Bulk modulus and longitudinal speed of sound for a set of crystals that contain caesium

For 8 crystals that contain caesium, the bulk modulus and longitudinal speed of sound were calculated with MACE-MPA-0, using MACE 0.3.16, and are given in the following table.

<table>
<tr><th>crystal</th><th>structure</th><th>bulk modulus (GPa)</th><th>longitudinal speed of sound (km/s)</th></tr>
<tr><td>CsRbICl</td><td>P4mm</td><td>7.35</td><td>2.0</td></tr>
<tr><td>CsTlIBr2</td><td>P4/mmm</td><td>16.30</td><td>2.2</td></tr>
<tr><td>Cs4SeS</td><td>R-3m</td><td>18.19</td><td>2.9</td></tr>
<tr><td>Cs4CaPb3Br12</td><td>Im-3m</td><td>19.92</td><td>2.7</td></tr>
<tr><td>Cs4SnPb3Br12</td><td>Im-3m</td><td>20.49</td><td>2.7</td></tr>
<tr><td>CsPbCl3</td><td>cubic perovskite</td><td>21.43</td><td>3.0</td></tr>
<tr><td>CsNiP3O9</td><td>R3</td><td>44.85</td><td>5.3</td></tr>
<tr><td>Cs2TaNbO6</td><td>P4/mmm</td><td>166.26</td><td>6.5</td></tr>
</table>

The highest longitudinal speed of sound in the table belongs to Cs2TaNbO6, with 6.5 km/s, and the lowest to CsRbICl, with 2.0 km/s. Crystals with a higher longitudinal speed of sound tend to have a higher bulk modulus as well. The tendency does not hold for Cs4SeS and Cs4SnPb3Br12. With a longitudinal speed of sound of 2.9 km/s, Cs4SeS exceeds Cs4SnPb3Br12 (2.7 km/s), but the bulk modulus of Cs4SeS, 18.19 GPa, is lower than that of Cs4SnPb3Br12, 20.49 GPa. A mean longitudinal speed of sound of 2.5 km/s is found for the 3 crystals that contain bromine, and one of 3.9 km/s for the rest.